Table of work function and density of states near the Fermi level: films that contain hafnium

We calculated work function and density of states near the Fermi level for 12 films that contain hafnium with r2SCAN, running GPAW 26.7.0. The values follow. All calculations use structures relaxed with PBE.

| crystal | crystal structure | film | work function (eV) | DOS within 0.2 eV of the Fermi level (states/eV per atom) |
|---|---|---|---|---|
| HfC(001) | rock salt | 20.9 Å | 4.1 | 0.10 |
| HfTiC2(001) | – | 9 Å, Hf at the surface | 3.9 | 0.17 |
| HfNbC2(010) | Pmmn | 9.1 Å | 3.7 | 0.22 |
| HfSi(110) | NiAs type | 9.7 Å | 4.6 | 0.26 |
| Zr2HfN3(001) | I4/mmm | 20.6 Å | 2.0 | 0.33 |
| HfNi4Si2Ge(001) | – | 12 Å, Hf at the surface | 3.4 | 0.47 |
| Hf3Sb(0001) | P6_3/mmc | 10.3 Å | 4.1 | 0.71 |
| Hf3NbN4(100) | C2/m | 5.2 Å | 4.3 | 0.71 |
| HfGa(11-20) | WC type | 9.4 Å | 3.1 | 0.75 |
| Hf2Ga(101) | I4/mcm | 10.4 Å | 3.7 | 0.84 |
| LiHfGa(11-20) | P-6m2 | 11.0 Å | 4.0 | 0.91 |
| HfRh3(111) | Cu3Au type | 6.8 Å | 4.6 | 1.04 |

No clear link between work function and density of states near the Fermi level appears here.